The band gap and mean nearest-neighbour distance in the following table were computed in the unnamed plane-wave code with r2SCAN, for 14 films that contain cadmium.

| crystal | crystal structure | film | band gap (eV) | mean nearest-neighbour distance (Å) |
|---|---|---|---|---|
| MgCdSeS(11-20) | P3m1 | 4.2 Å | 3.3 | 2.4303 |
| ZnCdTe2(11-20) | P3m1 | 11.0 Å | 2.1 | 2.6656 |
| ZnCd2Te3(100) | Imm2 | 8.9 Å | 2.0 | 2.6762 |
| Cd2SiO4(010) | Pbam | 9.7 Å | 1.1 | 1.9050 |
| Cd2Hg2Te3Se(11-20) | R3m | 9.3 Å | 1.2 | 2.7137 |
| CdGeAs2(110) | I-42d | 4.2 Å | 1.2 | 2.4118 |
| ZnCd2S3(100) | C2 | 12.0 Å | 2.2 | 2.3835 |
| CdF2(111) | fluorite | 12.7 Å | 3.9 | 2.3333 |
| ZnCd4Te4Se(100) | I-4m2 | 4.5 Å | 2.2 | 2.6587 |
| ZnCdSe2(11-20) | P3m1 | 10.3 Å | 2.0 | 2.4728 |
| Mg2CdSe3(010) | Cc | 12.7 Å | 2.7 | 2.5503 |
| ZnCdO2(110) | P4/mmm | 6.8 Å | 0.3 | 2.1599 |
| In4CdSb4S(11-20) | R3m | 9.1 Å | 1.2 | 2.7195 |
| Mg2ZnCdO4(11-20) | P3m1 | 6.6 Å | 2.2 | 1.9391 |

In this table, the band gap and the mean nearest-neighbour distance are not related in any clear way.